The table below contains 8 films with (001) faces that contain tin, together with their electron affinity, ionisation energy and minimum direct gap as calculated in GPAW 26.7.0 with HSE06@PBE. The geometries used here come from a relaxation carried out beforehand with r2SCAN.

| crystal | crystal structure | film | electron affinity (eV) | ionisation energy (eV) | minimum direct gap (eV) |
|---|---|---|---|---|---|
| SnO2(001) | Fd-3m | 11.2 Å | 4.9 | 7.5 | 2.650 |
| SrSnTe2(001) | – | 13 Å, Sn at the surface | 3.9 | 5.0 | 1.083 |
| Ge2SnO6(001) | C2/c | 10.6 Å | 5.7 | 8.6 | 2.991 |
| SnS2(001) | Fd-3m | 7.9 Å | 4.7 | 6.6 | 1.933 |
| Si3Sn(001) | Cmcm | 6.0 Å, H-capped | 3.1 | 5.1 | 2.075 |
| GeSnO4(001) | I4_1/a | 5.4 Å | 6.0 | 9.1 | 3.166 |
| HfSnO4(001) | P2_1/m | 13.6 Å | 4.0 | 7.9 | 3.851 |
| PtSnSe(001) | P2_13 | 6.4 Å | 4.6 | 5.6 | 1.258 |

Crystals with a larger electron affinity tend to have a higher ionisation energy as well. One exception concerns SnS2(001) and HfSnO4(001). The electron affinity is larger for SnS2(001) (4.7 eV) than for HfSnO4(001) (4.0 eV), while the ionisation energy of SnS2(001), at 6.6 eV, is lower than that of HfSnO4(001), at 7.9 eV. The electron affinity ranges from 3.1 eV for Si3Sn(001) to 6.0 eV for GeSnO4(001).